Here you find 11 crystals of space group Cm. For each of them, the maximum zone-centre phonon frequency without LO shift and mean nearest-neighbour distance were calculated with PET-OMat-S in UPET 0.3.1, and the table shows the results.

| crystal | max. phonon at Γ, no LO shift (cm⁻¹) | mean nearest-neighbour distance (Å) |
|---|---|---|
| HfTiW2N4O4 | 884.65 | 1.94 |
| Sc4Ga3N7 | 631.10 | 2.14 |
| Hf2Ti3B2C3 | 653.00 | 2.21 |
| Ge2Bi2Te5 | 166.99 | 2.86 |
| NbVMoO6 | 704.88 | 1.98 |
| Ga3In3As2N4 | 560.65 | 2.12 |
| Pt3Ir5Si8 | 443.57 | 2.42 |
| Nb5VN3 | 586.47 | 2.11 |
| SbAs3Te5Se | 208.46 | 2.84 |
| AgSnSb3 | 126.33 | 3.01 |
| Al2GaSbP2 | 424.76 | 2.43 |

In most cases, the crystals whose maximum zone-centre phonon frequency without LO shift is higher are those whose mean nearest-neighbour distance is smaller. Not every pair fits. Take Hf2Ti3B2C3 (maximum zone-centre phonon frequency without LO shift 653.00 cm⁻¹, mean nearest-neighbour distance 2.21 Å) and Ga3In3As2N4 (maximum zone-centre phonon frequency without LO shift 560.65 cm⁻¹, mean nearest-neighbour distance 2.12 Å): Hf2Ti3B2C3 has the higher maximum zone-centre phonon frequency without LO shift, yet its mean nearest-neighbour distance is larger. The maximum zone-centre phonon frequency without LO shift ranges from 126.33 cm⁻¹ for AgSnSb3 to 884.65 cm⁻¹ for HfTiW2N4O4.